Crystals that contain oxygen: mean nearest-neighbour distance, density and density of states at the Fermi level

For 7 crystals that contain oxygen, this entry gives mean nearest-neighbour distance, density and density of states at the Fermi level as obtained from PBE calculations in CP2K.

```
crystal	mean nearest-neighbour distance (Å)	density (g/cm³)	DOS at the Fermi level (states/eV per atom)
Ca2TiNbO6 (P4/mmm)	2.1160	4.2	0.20
Sr2TiNbO6 (P4/mmm)	2.1538	5.3	0.21
IrMoO6 (P4/mmm)	1.8969	5.8	0.37
BaSrMn2O6 (P4/mmm)	2.1093	5.9	0.41
Ba2TiNbO6 (P4/mmm)	2.2052	6.2	0.22
BaSrTa2O6 (P4/mmm)	2.1989	8.3	0.25
MgCdW2O6 (R3)	2.0507	8.4	0.52
```

MgCdW2O6 shows the highest density of states at the Fermi level in the table (0.52 states/eV per atom), while Ca2TiNbO6 shows the lowest (0.20 states/eV per atom). The density and the density of states at the Fermi level mostly rise together in this table. Against the trend, Ba2TiNbO6 combines a higher density than IrMoO6 (6.2 g/cm³ versus 5.8 g/cm³) with a lower density of states at the Fermi level (0.22 states/eV per atom versus 0.37 states/eV per atom). The 3 crystals that contain niobium have a mean density of states at the Fermi level of 0.21 states/eV per atom. The others average 0.39 states/eV per atom. Calculations of this kind do not show whether all of these crystals can be made, and some exist only on paper.